We calculated the formation energy, effective electron mass and effective hole mass of 10 crystals that contain arsenic with PBEsol, using Quantum ESPRESSO. The results are listed below. Mean atomic masses need no calculation of the kind above. They are read off the chemical formula.

\begin{tabular}{lrrrr}
\hline
crystal & mean atomic mass (u) & formation energy (eV/atom) & electron mass (mₑ) & hole mass (mₑ) \\
\hline
LiAsP3HO10 (C2) & 20.99 & -1.91 & 0.8 & 1.23 \\
AlB4As4N (R3m) & 38.39 & -0.24 & 0.4 & 0.32 \\
Ca4AsPO (P4/mmm) & 40.32 & -1.75 & 0.3 & 0.36 \\
Al3Ga3AsP5 (P3m1) & 43.33 & -0.46 & 0.3 & 0.33 \\
B4Sb2AsP (R3m) & 49.08 & 0.18 & 0.3 & 0.24 \\
Al3Ga3SbAs3P2 (P31m) & 58.22 & -0.35 & 0.1 & 0.23 \\
LiAsSe2 (Cm) & 59.95 & -0.56 & 0.1 & 0.25 \\
AlIn2AsP2 (I-4m2) & 65.58 & -0.30 & 0.1 & 0.16 \\
CoAgAsCl (R3m) & 69.29 & -0.13 & 0.5 & 4.32 \\
Sr6GaAs5 (P6\_3/mcm) & 80.84 & -1.04 & 0.2 & 0.83 \\
\hline
\end{tabular}

There is a tendency for the effective electron mass to be larger when the effective hole mass is larger. Sr6GaAs5 and AlB4As4N run counter to this tendency. The effective hole mass of Sr6GaAs5 (0.83 mₑ) exceeds that of AlB4As4N (0.32 mₑ), whereas the effective electron mass of Sr6GaAs5 (0.2 mₑ) is smaller than that of AlB4As4N (0.4 mₑ).